In this exercise we work with 15 films that contain phosphorus, whose mean nearest-neighbour distance and surface energy were computed at the CHGNet 0.3.0 level in the chgnet package.

```
crystal           crystal structure    film  mean nearest-neighbour distance (Å)  surface energy (J/m²)
Ta2AsP(010)                    Imm2   5.1 Å                                2.538                    1.6
Nb2AsP(010)                    Imm2   8.5 Å                                2.546                    1.5
Zr2CoP(010)                  P2_1/m   5.5 Å                                2.464                    1.3
RuP2(100)                      Pnnm   5.1 Å                                2.211                    1.2
NbMnP(010)                     Pnma   5.4 Å                                2.322                    1.2
MnP(001)                       Pnma   5.9 Å                                2.284                    1.0
VP(10-10)                 NiAs type   5.4 Å                                2.379                    0.6
GdP(001)                  rock salt  14.1 Å                                2.830                    0.5
ErP(001)                  rock salt   5.6 Å                                2.714                    0.4
Al2In2P3N(11-20)               P3m1   7.7 Å                                2.285                    0.4
Al6Sb3As2P(010)                  Cm  18.7 Å                                2.467                    0.3
GaInP2(100)                  Pmn2_1   4.0 Å                                2.354                    0.3
AlIn2SbP2(010)                 Imm2  10.7 Å                                2.500                    0.2
InP(110)                zinc blende   8.4 Å                                2.508                    0.2
In3SbP2(100)                   Imm2   8.6 Å                                2.577                    0.2
```

At the top of the range stands GdP(001), with a mean nearest-neighbour distance of 2.830 Å. At the bottom stands RuP2(100), with 2.211 Å. No clear connection between mean nearest-neighbour distance and surface energy can be read from these values. For Zr2CoP(010) the mean nearest-neighbour distance is 2.464 Å, for Al6Sb3As2P(010) it is 2.467 Å, nearly equal. Their surface energy, however, is 1.3 J/m² and 0.3 J/m² respectively.